# Data set of crystals that contain silver: Poisson's ratio, elastic constant C33 and minimum optical phonon frequency

This table lists the Poisson's ratio, elastic constant C33 and minimum optical phonon frequency of 9 crystals that contain silver. All values were calculated with MACE-MPA-0+D3(BJ) in MACE.

\begin{tabular}{lrrrr}
\hline
crystal & structure & Poisson's ratio & C33 (GPa) & min. optical phonon at Γ (cm⁻¹) \\
\hline
AlAgTe2 & P3m1 & 0.43 & 100.41 & 56 \\
AgI & wurtzite & 0.43 & 42.81 & 16 \\
LaTi2AgO6 & P4/mmm & 0.31 & 327.60 & 55 \\
InAgSe2 & P-4m2 & 0.42 & 60.75 & 23 \\
AgBiAsI & R3m & 0.40 & 47.87 & 43 \\
AgBiPI & R3m & 0.40 & 52.47 & 40 \\
TaNbAg2O6 & R-3 & 0.33 & 258.28 & -94 \\
Al2CuAgSe4 & I-4 & 0.37 & 76.82 & 33 \\
AgCl & wurtzite & 0.49 & 39.48 & 10 \\
\hline
\end{tabular}

The highest elastic constant C33 here is that of LaTi2AgO6, 327.60 GPa, and the lowest is that of AgCl, 39.48 GPa. As a rule, the Poisson's ratio is lower where the elastic constant C33 is higher. This is a tendency, not a strict law. AlAgTe2 and AgBiAsI go against this tendency. AlAgTe2 has the higher elastic constant C33 of the two (100.41 GPa against 47.87 GPa), yet its Poisson's ratio (0.43) is higher than that of AgBiAsI (0.40). Of the crystals in the table, 3 contain iodine. Their elastic constant C33 averages 47.72 GPa, while the other crystals average 143.89 GPa. Imaginary phonon frequencies are written as negative numbers in this table. Their presence means that the structure, in this form, is not stable. Calculations of this kind do not tell us whether all of these crystals can actually be made. Some of them exist only on paper.